Below are the mean nearest-neighbour distance, minimum direct gap and lattice parameter c of 7 crystals of space group C2 that contain chlorine. These were computed, not measured. We used PBE+D3(BJ) as run in VASP. No calculation was needed for the mean atomic mass. The formula fixed it.

\begin{tabular}{lrrrr}
\hline
crystal & mean nearest-neighbour distance (Å) & minimum direct gap (eV) & c (Å) & mean atomic mass (u) \\
\hline
SiGeAs2Cl2 & 2.18 & 1.198 & 5.162 & 53.58 \\
TiCdCl6 & 2.39 & 1.926 & 6.179 & 46.62 \\
Nb2BiSbCl16 & 2.39 & 1.579 & 7.354 & 54.19 \\
AlGaCl6 & 2.34 & 3.840 & 6.185 & 38.68 \\
SiPbCl6 & 2.31 & 3.591 & 6.089 & 56.00 \\
Zn2GeP2Cl2 & 2.32 & 0.479 & 5.351 & 48.03 \\
LuYCl6 & 2.59 & 4.734 & 6.345 & 59.57 \\
\hline
\end{tabular}

The largest lattice parameter c belonged to Nb2BiSbCl16. It came to 7.354 Å. The smallest belonged to SiGeAs2Cl2, at 5.162 Å. Mean nearest-neighbour distance and lattice parameter c tended to rise together. A larger mean nearest-neighbour distance usually came with a larger lattice parameter c. Compare TiCdCl6 with AlGaCl6. The mean nearest-neighbour distance of TiCdCl6 was 2.39 Å, that of AlGaCl6 was 2.34 Å. The lattice parameter c came to 6.179 Å and 6.185 Å. So the lattice parameter c of TiCdCl6 was smaller, against the tendency.

Whether each crystal can be made was not settled by these calculations. Some are paper crystals only.